All values of density, minimum optical phonon frequency and lattice parameter a in this table come from PET-OMat-S calculations performed with UPET on 9 crystals of space group P6_3/mmc that contain carbon.

| crystal | density (g/cm³) | min. optical phonon at Γ (cm⁻¹) | a (Å) |
|---|---|---|---|
| Ti3TaC2 | 7.400 | 28.82 | 3.0364 |
| Ir2CS | 13.434 | -100.39 | 3.3316 |
| TiC | 4.085 | 306.05 | 3.6183 |
| Nb2PbC | 10.065 | 52.34 | 3.2994 |
| Nb2SnC | 8.170 | 69.17 | 3.2554 |
| TaW2C2 | 15.021 | -60.84 | 3.0911 |
| TiNb2C | 6.632 | 32.47 | 3.1056 |
| NbC | 6.488 | 205.62 | 3.7294 |
| NbW2C3 | 10.934 | 75.03 | 3.6529 |

The lowest minimum optical phonon frequency is found for Ir2CS (-100.39 cm⁻¹), the highest minimum optical phonon frequency for TiC (306.05 cm⁻¹). In most cases, a higher density goes together with a lower minimum optical phonon frequency.

An exception is NbW2C3: its density (10.934 g/cm³) is higher than that of Ti3TaC2 (7.400 g/cm³), yet its minimum optical phonon frequency, 75.03 cm⁻¹, is higher than that of Ti3TaC2 (28.82 cm⁻¹). Likewise, Nb2SnC shows the higher density when compared with TiNb2C (8.170 g/cm³ and 6.632 g/cm³, respectively), but its minimum optical phonon frequency is higher (69.17 cm⁻¹ against 32.47 cm⁻¹). A negative frequency in the phonon table stands for an imaginary mode. Where one occurs, the structure is not stable in the form considered.